Computed density of states near the Fermi level and work function for films with (100) faces

The table below lists 14 films with (100) faces with their density of states near the Fermi level and work function, all calculated with WC in GPAW. Before these calculations, the structures had been relaxed with PBE.

| crystal | crystal structure | film | DOS within 0.2 eV of the Fermi level (states/eV per atom) | work function (eV) |
|---|---|---|---|---|
| Al3Ag(100) | – | 10 Å, Al at the surface | 0.3 | 4.1 |
| Au5Pt(100) | C2/m | 21.2 Å | 0.4 | 5.3 |
| InBi(100) | P4/nmm | 14.9 Å | 0.4 | 4.1 |
| ZrInCuBi(100) | P4/nmm | 4.2 Å | 0.5 | 4.3 |
| NiIrSiGe(100) | Pmn2_1 | 7.1 Å | 0.5 | 4.8 |
| TiSi(100) | Pnma | 13.1 Å | 0.6 | 2.9 |
| HfSiTe(100) | P4/nmm | 9.1 Å | 0.6 | 4.3 |
| WSi2(100) | I4/mmm | 8.1 Å | 0.6 | 5.0 |
| RhGe(100) | – | 9 Å, Ge at the surface | 0.7 | 4.7 |
| TiGe2(100) | Fddd | 3.8 Å | 0.7 | 4.1 |
| Ti2SiGe(100) | C2/m | 8.9 Å | 0.7 | 3.8 |
| ZrTe(100) | Pnma | 11.1 Å | 0.8 | 4.6 |
| NbMnGe2Pb2(100) | – | 8 Å, Pb at the surface | 0.8 | 4.3 |
| NbMo(100) | Cmmm | 11.3 Å | 1.3 | 3.8 |

TiSi(100) sits at the low end with a work function of 2.9 eV, and Au5Pt(100) at the high end with 5.3 eV. In this table the work function and the density of states near the Fermi level show no clear relation. Split the table into the 3 crystals that contain titanium and the others: the mean work function is 3.6 eV for the first group and 4.5 eV for the second.